# Formation energy and elastic constant C11 for a set of crystals of the CsCl type

The data set covers 11 crystals of the CsCl type. For each of them the table gives the formation energy and elastic constant C11, calculated with PBE in GPAW.

| crystal | formation energy (eV/atom) | C11 (GPa) |
|---|---|---|
| YCu | −0.2626 | 110.42 |
| ScGa | −0.5943 | 90.50 |
| ZnCu | −0.0916 | 122.30 |
| LaMg | −0.1208 | 45.90 |
| NaBr | −1.5088 | 61.67 |
| InAu | −0.1174 | 63.98 |
| AgHg | 0.0653 | 60.39 |
| TaW | −0.0893 | 356.92 |
| CdCu | 0.0391 | 99.23 |
| CdAg | −0.0650 | 78.89 |
| GaRu | −0.2924 | 298.38 |

In this table I see no clear relation between the elastic constant C11 and the formation energy. The formation energy ranges from −1.5088 eV/atom for NaBr up to 0.0653 eV/atom for AgHg.